For 9 crystals that contain phosphorus, the band gap and mean nearest-neighbour distance were calculated with PBE+D3(BJ)-ATM in the unnamed plane-wave code. The results are given in the following table.

```
crystal      structure  band gap (eV)  mean nearest-neighbour distance (Å)
BPO4               I-4           7.37                               1.4831
AlPO4              I-4           5.85                               1.5765
GaPO4              I-4           4.71                               1.5981
Al2In2AsP3        Cmm2           1.28                               2.4335
AlGaIn2AsP3         Cm           0.99                               2.4343
Ga2In2AsP3        Cmm2           0.60                               2.4397
VP           NiAs type           0.00                               2.3689
NbP             I4_1md           0.00                               2.5184
P2O3             P-3m1           0.00                               1.6379
```

A monotonic decrease in band gap is seen down the group in the series BPO4 7.37 eV, AlPO4 5.85 eV, GaPO4 4.71 eV. The data indicate that band gap and mean nearest-neighbour distance tend to move in opposite directions. A larger band gap is mostly accompanied by a smaller mean nearest-neighbour distance.

One exception is AlGaIn2AsP3, compared with P2O3. Although the band gap of AlGaIn2AsP3 is larger (0.99 eV against 0.00 eV), its mean nearest-neighbour distance (2.4343 Å) is larger than that of P2O3 (1.6379 Å). A further exception concerns Ga2In2AsP3 and VP: Ga2In2AsP3 has the larger band gap (0.60 eV against 0.00 eV), yet its mean nearest-neighbour distance (2.4397 Å) is larger than that of VP (2.3689 Å). Separating the 4 crystals that contain oxygen from the rest gives mean band gaps of 4.48 eV and 0.57 eV, respectively.